**Computed ionisation energy, electron affinity and mean nearest-neighbour distance across sheets that contain selenium**

The table covers 8 sheets that contain selenium. Each row gives ionisation energy, electron affinity and mean nearest-neighbour distance as calculated with r2SCAN+D3(BJ), using the unnamed plane-wave code.

```
crystal           form  ionisation energy (eV)  electron affinity (eV)  mean nearest-neighbour distance (Å)
MgPSe3        3 layers                     6.3                     3.8                                 2.30
MoTeSe        3 layers                     5.0                     3.9                                 2.60
SbSe2         4 layers                     4.9                     4.0                                 2.51
ZrSeS     single layer                     6.2                     5.3                                 2.61
MoSeS         3 layers                     5.3                     4.1                                 2.44
HfTiSe4       3 layers                     5.6                     5.5                                 2.58
BiSe2     single layer                     5.6                     4.1                                 2.58
Bi2TeSe2      3 layers                     5.8                     4.7                                 2.94
```

MgPSe3 has the highest ionisation energy in the table, 6.3 eV, and SbSe2 the lowest, 4.9 eV. Sorting by electron affinity does not bring the ionisation energy into any clear order in this set.